**Computed minimum direct gaps, crystals that contain tin**

The table lists minimum direct gaps for 6 crystals that contain tin, calculated with LMBJ in VASP. Structures were relaxed beforehand with r2SCAN. Only the mean atomic mass is not computed here. It is derived from the formula.

| crystal | structure | minimum direct gap (eV) | mean atomic mass (u) |
|---|---|---|---|
| HfSi2SnO8 | Cmmm | 4.672 | 40 |
| Si2SnPbO8 | Cmmm | 2.575 | 43 |
| NbRhSn | half-Heusler | 0.871 | 105 |
| Si2GeSnO8 | Cmmm | 4.464 | 31 |
| SnS | Cmcm | 1.302 | 75 |
| Sn6Te5Se | C2/m | 0.164 | 119 |

As a rule, though not without exceptions, a crystal with a higher mean atomic mass has a smaller minimum direct gap. HfSi2SnO8 and Si2GeSnO8 run against this: HfSi2SnO8 has the higher mean atomic mass (40 u against 31 u), yet its minimum direct gap is larger, 4.672 eV against 4.464 eV. The minimum direct gap ranges from 0.164 eV for Sn6Te5Se to 4.672 eV for HfSi2SnO8.